For 14 crystals that contain copper, the density, formation energy and volume per atom were calculated with PET-MAD-S 1.6 using UPET 0.3.1, and the results are collected in the table below.

```
crystal     structure  density (g/cm³)  formation energy (eV/atom)  volume per atom (Å³)
Al4CuMo        I4/mmm            4.234                       -0.14                17.479
CuP2           P2_1/c            4.351                       -0.16                15.964
Cu2AgSbS4       I-42m            4.827                       -0.29                20.853
Ga2Cu2TeS3         C2            4.944                       -0.61                20.586
Ti2AlCu          P3m1            5.018                       -0.06                15.410
ScCu2N2Cl       P-6m2            5.105                       -0.44                12.768
CsZrCuN2        P-4m2            5.268                       -0.71                19.901
CdCu2SiTe4       Aem2            5.699                       -0.17                28.337
Ti2CuAg          P4mm            7.115                       -0.08                15.586
Al2CuPt         P-3m1            8.025                       -0.50                16.171
LiCuPd2       Heusler            8.952                       -0.30                13.139
Al2CuPt          P2_1            9.336                       -0.70                13.899
TiCuRu2        P4/mmm            9.500                       -0.18                13.702
CuAuSn2           R-3            9.901                       -0.05                20.878
```

The volume per atom ranges from 12.768 Å³ for ScCu2N2Cl up to 28.337 Å³ for CdCu2SiTe4. There is no evident trend linking the volume per atom to the density across these entries. Density equals mean atomic mass over volume per atom. When these are given in u and Å³ respectively, the result is multiplied by 1.6605 to express it in g/cm³.